Values of volume per atom and density for 20 crystals of space group C2/m are given below. They were calculated with CP2K at the optB88-vdW level. Unlike the other columns, the mean atomic mass follows directly from the formula.

```
crystal      mean atomic mass (u)  volume per atom (Å³)  density (g/cm³)
LiCuO2                       25.6                   9.7             4.39
Hf3CN2                       95.9                  11.8            13.48
Sc5In2N7                     39.5                  11.9             5.49
Sc2Ge2O7                     31.6                  12.7             4.11
Sr2HfSnO6                    56.8                  13.8             6.86
V2NiS4                       41.3                  14.9             4.60
AlBP2                        24.9                  14.9             2.78
SnPO3                        39.5                  16.6             3.95
Nb2PdS6                      53.8                  19.8             4.51
CaAsP2                       44.2                  21.6             3.40
Cd3SeS2                      80.1                  22.1             6.03
Sr2Ta2GaIr4                 152.9                  22.1            11.49
Hf2SnS6                      74.2                  22.9             5.37
Pt3SnSe8                    111.3                  23.3             7.93
Ti3Br4Cl2F6                  43.2                  24.0             2.98
PtSnSe4                     104.9                  24.9             6.99
ZrSn2Se6                     89.2                  27.2             5.44
HfTeSe                      128.4                  28.7             7.42
WSnTe3Se                    127.4                  32.7             6.48
SnPTe3                      106.5                  35.0             5.05
```

Crystals with a higher mean atomic mass mostly have a larger volume per atom as well. An exception: Hf3CN2 has a higher mean atomic mass than Ti3Br4Cl2F6 (95.9 u against 43.2 u), yet its volume per atom of 11.8 Å³ is smaller than the 24.0 Å³ of Ti3Br4Cl2F6. Of the crystals listed, 3 contain tellurium. Their mean volume per atom is 32.1 Å³, against 18.5 Å³ for the others.